### Mean nearest-neighbour distance, density of states near the Fermi level and density of crystals that contain ruthenium

Here are 10 crystals that contain ruthenium. The columns show mean nearest-neighbour distance, density of states near the Fermi level and density. These are calculated values. The method is r2SCAN+rVV10, and the program is VASP 6.6.1.

| crystal | mean nearest-neighbour distance (Å) | DOS within 0.2 eV of the Fermi level (states/eV per atom) | density (g/cm³) |
|---|---|---|---|
| IrRu3 (Pmm2) | 2.6484 | 0.797 | 15.107 |
| Na4PtRuSb4 (C2/m) | 2.8287 | 0.346 | 5.849 |
| NiPtRuSi6 (P3m1) | 2.3771 | 0.238 | 6.625 |
| AlRu2Mo (Heusler) | 2.6296 | 0.905 | 9.641 |
| Ti2Al3PtRu4 (R3m) | 2.5742 | 0.328 | 9.329 |
| ThRu2Ge2 (I4/mmm) | 2.6067 | 0.435 | 10.634 |
| Ni2RuSi6 (I4/mmm) | 2.3437 | 0.296 | 5.281 |
| TaRu (CsCl type) | 2.7307 | 1.446 | 14.938 |
| Nb3V3Ru2 (R3m) | 2.6401 | 0.631 | 8.813 |
| PtRu3 (Cu3Au type) | 2.6950 | 0.973 | 14.946 |

A higher density of states near the Fermi level mostly goes with a larger mean nearest-neighbour distance. The link is not strict. An exception is AlRu2Mo compared with Na4PtRuSb4. Its density of states near the Fermi level is higher: 0.905 states/eV per atom versus 0.346 states/eV per atom. Its mean nearest-neighbour distance is smaller: 2.6296 Å versus 2.8287 Å. The top value of the mean nearest-neighbour distance belongs to Na4PtRuSb4: 2.8287 Å. The bottom value belongs to Ni2RuSi6: 2.3437 Å.

These calculations do not show whether every crystal here can be made. Some exist only on paper.